Calculated densities are given for 15 crystals of space group F-43m that contain tin, using PBE as implemented in GPAW. The formula alone determines the mean atomic mass listed in the table.

```json
[
  {"crystal": "CuAuPtSn", "density (g/cm³)": 14.05, "mean atomic mass (u)": 144},
  {"crystal": "InCuPtSn", "density (g/cm³)": 10.72, "mean atomic mass (u)": 123},
  {"crystal": "CuAgPtSn", "density (g/cm³)": 11.98, "mean atomic mass (u)": 121},
  {"crystal": "CuPdPtSn", "density (g/cm³)": 12.57, "mean atomic mass (u)": 121},
  {"crystal": "CuAgPdSn", "density (g/cm³)": 9.82, "mean atomic mass (u)": 99},
  {"crystal": "MgAg4Sn", "density (g/cm³)": 7.89, "mean atomic mass (u)": 96},
  {"crystal": "CoCuAgSn", "density (g/cm³)": 9.35, "mean atomic mass (u)": 87},
  {"crystal": "NiCuPdSn", "density (g/cm³)": 9.72, "mean atomic mass (u)": 87},
  {"crystal": "MgCu4Sn", "density (g/cm³)": 7.39, "mean atomic mass (u)": 66},
  {"crystal": "BaZrSnPbO6", "density (g/cm³)": 7.45, "mean atomic mass (u)": 65},
  {"crystal": "MnAlCoSn", "density (g/cm³)": 7.09, "mean atomic mass (u)": 65},
  {"crystal": "CsKSnCl6", "density (g/cm³)": 2.91, "mean atomic mass (u)": 56},
  {"crystal": "BaCaZrSnO6", "density (g/cm³)": 5.63, "mean atomic mass (u)": 48},
  {"crystal": "SrZrTiSnO6", "density (g/cm³)": 5.51, "mean atomic mass (u)": 44},
  {"crystal": "GeSnO4", "density (g/cm³)": 2.79, "mean atomic mass (u)": 43}
]
```

A higher mean atomic mass mostly goes with a higher density, though not in every case. This does not hold for InCuPtSn and CuPdPtSn: InCuPtSn has the higher mean atomic mass (123 u against 121 u), but its density is lower (10.72 g/cm³ against 12.57 g/cm³). The lower density of InCuPtSn compared with CuPdPtSn, despite heavier atoms, follows from the room its atoms occupy: the volume per atom is 19.066 Å³ against 15.981 Å³. Density is mean atomic mass divided by volume per atom.